The table lists the electron affinity, minimum direct gap and ionisation energy of 10 films with (11-20) faces, calculated with r2SCAN+rVV10 in VASP. Structural relaxation had been done earlier with PBEsol, and those structures were used as input.

| crystal | crystal structure | film | electron affinity (eV) | minimum direct gap (eV) | ionisation energy (eV) |
|---|---|---|---|---|---|
| KCaCO3F(11-20) | – | 8 Å, O at the surface | 1.5 | 4.56 | 6.1 |
| Al2B3SbN6(11-20) | – | 9 Å, Sb at the surface | 1.8 | 3.60 | 5.2 |
| K3Ca3C3S2O7F3(11-20) | – | 8 Å, S at the surface | 1.9 | 3.91 | 5.8 |
| K3Ca3Se2C3O7F3(11-20) | – | 8 Å, Se at the surface | 2.0 | 3.26 | 5.3 |
| YCuO2(11-20) | R-3m | 3.5 Å | 2.2 | 2.76 | 4.9 |
| AlBN2(11-20) | – | 9 Å, Al at the surface | 2.3 | 3.09 | 5.3 |
| Al2CO(11-20) | P-6m2 | 5.2 Å | 2.9 | 2.83 | 5.0 |
| Li2Ga2S3O(11-20) | – | 8 Å, O at the surface | 3.3 | 2.71 | 6.0 |
| Zn2SeS(11-20) | R3m | 7.8 Å | 3.4 | 2.71 | 6.1 |
| MoSi3C4(11-20) | P3m1 | 6.2 Å | 4.9 | 0.22 | 5.1 |

At 4.56 eV, KCaCO3F(11-20) showed the largest minimum direct gap of the table. MoSi3C4(11-20) showed the smallest minimum direct gap, at 0.22 eV. As a tendency, the electron affinity was smaller for crystals with a larger minimum direct gap. Against this tendency, the electron affinity of K3Ca3C3S2O7F3(11-20) (1.9 eV) was larger than that of Al2B3SbN6(11-20) (1.8 eV), even though its minimum direct gap was larger (3.91 eV against 3.60 eV). The mean minimum direct gap was 3.91 eV for the 3 crystals that contain potassium, and 2.56 eV for the rest.